# Worked example with crystals that contain carbon: density of states near the Fermi level and product of resistivity and mean free path

Here we look at 8 crystals that contain carbon. For each one, the table gives the density of states near the Fermi level and product of resistivity and mean free path as calculated with PBEsol using the unnamed plane-wave code.

| crystal | DOS within 0.2 eV of the Fermi level (states/eV per atom) | resistivity × mean free path (×10⁻¹⁶ Ω m²) |
|---|---|---|
| Zr2HfC3 (P-3m1) | 0.148 | 30.59 |
| Zr3CN (R3m) | 0.696 | 15.33 |
| TiTaNb2C2 (P3m1) | 0.720 | 14.01 |
| TiTaC2 (R3m) | 0.350 | 13.60 |
| NbW2CN2 (P3m1) | 0.319 | 13.02 |
| WMoC (I4_1md) | 0.399 | 11.37 |
| TaMoC2 (R3m) | 0.614 | 9.86 |
| WMoC (P3m1) | 0.463 | 7.71 |

Looking down the column, Zr2HfC3 has the largest product of resistivity and mean free path in the table (30.59 ×10⁻¹⁶ Ω m²), while WMoC (P3m1) has the smallest (7.71 ×10⁻¹⁶ Ω m²). Within this table, knowing the density of states near the Fermi level of a crystal does not help to predict its product of resistivity and mean free path in any clear way. Splitting the table into two groups helps. Those that contain molybdenum, 3 crystals in all, average 9.65 ×10⁻¹⁶ Ω m² in product of resistivity and mean free path, compared with 17.31 ×10⁻¹⁶ Ω m² for the rest.